Defect formation energy, maximum shift of a host atom and density of states near the Fermi level for a set of oxygen interstitials in crystals that contain boron

Here we collect calculated defect formation energy, maximum shift of a host atom and density of states near the Fermi level for 11 oxygen interstitials in crystals that contain boron. The calculations used PBEsol and were run in VASP.

| crystal | crystal structure | defect | defect formation energy (eV) | max. shift of a host atom (Å) | DOS within 0.4 eV of the Fermi level (states/eV per atom) |
|---|---|---|---|---|---|
| HfB2 | P6/mmm | O interstitial, cell of 25 atoms | 2.1 | 0.170 | 0.15 |
| ZrTaB4 | P6/mmm | O interstitial, cell of 25 atoms | 1.7 | 0.228 | 0.21 |
| LaCo2B2 | I4/mmm | O interstitial, cell of 26 atoms | -4.0 | 0.252 | 0.39 |
| TaB2 | P6/mmm | O interstitial, cell of 25 atoms | 2.4 | 0.274 | 0.27 |
| MoB | Cmcm | O interstitial, cell of 29 atoms | 3.0 | 0.287 | 0.41 |
| MoB2 | R-3m | O interstitial, cell of 25 atoms | 1.5 | 0.344 | 0.23 |
| LaB6 | Pm-3m | O interstitial, cell of 29 atoms | 0.2 | 0.355 | 0.14 |
| YB2 | P6/mmm | O interstitial, cell of 25 atoms | -2.3 | 0.434 | 0.29 |
| ReB2 | P6_3/mmc | O interstitial, cell of 55 atoms | 2.9 | 0.500 | 0.20 |
| CrWB8 | C2/m | O interstitial, cell of 31 atoms | 1.6 | 0.526 | 0.15 |
| MnB2 | P6/mmm | O interstitial, cell of 25 atoms | 3.2 | 0.570 | 0.39 |

The defect formation energy is highest for the O interstitial in MnB2 (3.2 eV) and lowest for the O interstitial in LaCo2B2 (-4.0 eV). In this table there is no clear relation between the density of states near the Fermi level and the defect formation energy.

We treat only neutral defects, and the defect energies assume that atoms are exchanged with the pure elements.